# Maximum shift of a host atom, outward shift of the neighbours and defect formation energy for a set of point defects in crystals that contain titanium

This table holds calculated values for 13 point defects in crystals that contain titanium. It gives their maximum shift of a host atom, outward shift of the neighbours and defect formation energy. PBEsol in VASP was used.

| crystal | crystal structure | defect | max. shift of a host atom (Å) | mean outward shift of neighbours (Å) | defect formation energy (eV) |
|---|---|---|---|---|---|
| TiSi4C5 | Cm | C-on-Si antisite (site 4 of 4), cell of 30 atoms | 0.26 | −0.2 | 3.75 |
| Li2TiSiO5 | P4/nmm | Si vacancy, cell of 35 atoms | 0.39 | −0.2 | 14.98 |
| BaTiO3 | R3m | Ti-on-Ba antisite, cell of 35 atoms | 0.23 | 0.0 | 3.13 |
| ZrTi3N4 | Pm-3m | Zr vacancy, cell of 31 atoms | 0.11 | 0.0 | 4.02 |
| Ti4Al3Ga | Cmmm | Al vacancy (next to 2 Al, 2 Ga and 8 Ti), cell of 31 atoms | 0.03 | 0.0 | 2.66 |
| Ti3Al8Mo | Imm2 | Al vacancy (site 6 of 8), cell of 23 atoms | 0.08 | 0.0 | 1.83 |
| TiNbAlC | P-3m1 | Nb-on-Ti antisite, cell of 32 atoms | 0.03 | 0.0 | 0.18 |
| TiZn3 | Cu3Au type | Ti-on-Zn antisite, cell of 32 atoms | 0.05 | 0.0 | 0.05 |
| TiCd2SnO6 | R3 | Cd vacancy (site 1 of 2), cell of 39 atoms | 0.15 | 0.1 | 5.29 |
| TiO2 | P4_2/mnm | Ti vacancy, −1.2% biaxial strain in the (001) plane, cell of 23 atoms | 0.42 | 0.2 | 15.12 |
| HfTi2WO8 | Cmm2 | Ti vacancy (site 1 of 2), cell of 23 atoms | 0.24 | 0.2 | 3.79 |
| HfTi3O8 | P2 | Ti vacancy (site 3 of 3), cell of 23 atoms | 0.29 | 0.2 | 16.23 |
| ZrHf2TiO8 | P-42m | Hf vacancy, cell of 23 atoms | 0.29 | 0.2 | 17.29 |

The defect formation energy ranges from 0.05 eV for the Ti-on-Zn antisite in TiZn3 to 17.29 eV for the Hf vacancy in ZrHf2TiO8. The defect formation energy and the maximum shift of a host atom tend to rise together. A higher defect formation energy mostly goes with a larger maximum shift of a host atom. The Cd vacancy in TiCd2SnO6 is an exception. Its defect formation energy is higher than that of the C-on-Si antisite in TiSi4C5 (5.29 eV against 3.75 eV). But its maximum shift of a host atom is smaller: 0.15 Å against 0.26 Å.